We run B3LYP calculations in VASP on 14 crystals of three elements and collect their band gaps in the table below. We don't relax the structures in these runs. That step uses LDA, a different method, and happens first. Unlike the other columns, the mean atomic mass follows from the formula rather than from the calculations.

```
crystal,structure,mean atomic mass (u),band gap (eV)
SnSiO4,Cmmm,35,4.60
GeSnO3,Amm2,48,3.14
Al3InN4,Pmmm,31,4.48
HfSiO4,Cmmm,45,3.96
ZrSiO4,Cmmm,31,3.49
TiSi5N8,I-4,21,4.56
ScAlN2,P-6m2,25,3.52
TiSnO3,cubic perovskite,43,2.39
TiSiO4,Cmmm,23,2.99
ScInO3,P6_3/mmc,42,4.50
CaTiO3,cubic perovskite,27,3.75
SnSiO3,Amm2,39,2.53
ZrSi7C8,P3m1,24,2.15
TiSi7C8,P3m1,21,2.25
```

If we plot mean atomic mass against band gap for these crystals, we get no clear pattern.